I used VASP with PBE to calculate the density and maximum atomic spin moment of 20 crystals of three elements, and the table lists the results. PBE usually gives volumes slightly larger than measured, and therefore densities slightly too low.

```
crystal                   density (g/cm³)  max. spin moment of an atom (μB)
Ni2CuIr (I4/mmm)                   12.759                             0.436
MgCuO2 (Pm)                         4.008                             0.585
CoIrMo6 (Pm-3)                     11.362                             1.187
MnAl4Ag (I4/mmm)                    4.256                             1.418
LiRuF6 (R-3)                        3.334                             2.088
CsFe2Se3 (Cmcm)                     4.707                             2.254
MnPbO4 (Cmmm)                       7.485                             2.773
FeCoPd (I4mm)                       9.453                             2.848
CrSnF6 (R-3)                        3.711                             3.028
FePd2Pt (Fmmm)                     13.085                             3.161
VCr2Te4 (C2/m)                      6.431                             3.270
Mn2InAu (P4/mmm)                   10.131                             3.665
BaMnSb2 (I4/mmm)                    5.890                             3.769
Mn4Te3Se (P-6m2)                    6.327                             4.035
Mn3O2F4 (Pmn2_1)                    4.249                             4.187
Mn2TeSe (P4/mmm)                    6.007                             4.237
KMnF3 (cubic perovskite)            3.269                             4.566
LiMnF3 (R-3c)                       3.233                             4.588
SmGa3Pd (I-4m2)                     7.820                             5.424
GdNiSb (half-Heusler)               8.520                             6.803
```

I find no clear connection between the maximum atomic spin moment and the density of these crystals. Of the crystals in the table, GdNiSb has the largest maximum atomic spin moment (6.803 μB) and Ni2CuIr the smallest (0.436 μB).